### Table of maximum zone-centre phonon frequency without LO shift, density and mean nearest-neighbour distance for crystals of three elements

For 7 crystals of three elements, we calculated the maximum zone-centre phonon frequency without LO shift, density and mean nearest-neighbour distance with HSE12, using the unnamed code, and gathered the results in the table.

| crystal | structure | max. phonon at Γ, no LO shift (cm⁻¹) | density (g/cm³) | mean nearest-neighbour distance (Å) |
|---|---|---|---|---|
| TiAlAg2 | P4/mmm | 234.18 | 7.16 | 2.80 |
| InCuPd2 | I4/mmm | 196.59 | 10.59 | 2.74 |
| TiAlPt2 | P4/mmm | 371.48 | 13.24 | 2.66 |
| InNi2Cu | I4/mmm | 241.87 | 9.45 | 2.59 |
| Fe2PtSi | F-43m | 258.21 | 10.81 | 2.56 |
| Cu3AsS4 | P-43m | 368.79 | 4.44 | 2.25 |
| Ta2VN3 | R32 | 662.42 | 12.68 | 2.15 |

The mean nearest-neighbour distance generally moves against the maximum zone-centre phonon frequency without LO shift. Crystals with a higher maximum zone-centre phonon frequency without LO shift mostly show a smaller mean nearest-neighbour distance, even if not all of them do. TiAlPt2 and Fe2PtSi go against this trend. TiAlPt2 has the higher maximum zone-centre phonon frequency without LO shift (371.48 cm⁻¹ against 258.21 cm⁻¹), yet its mean nearest-neighbour distance is larger, at 2.66 Å against 2.56 Å. No crystal in the table exceeds the maximum zone-centre phonon frequency without LO shift of Ta2VN3, at 662.42 cm⁻¹, and none falls below that of InCuPd2, at 196.59 cm⁻¹.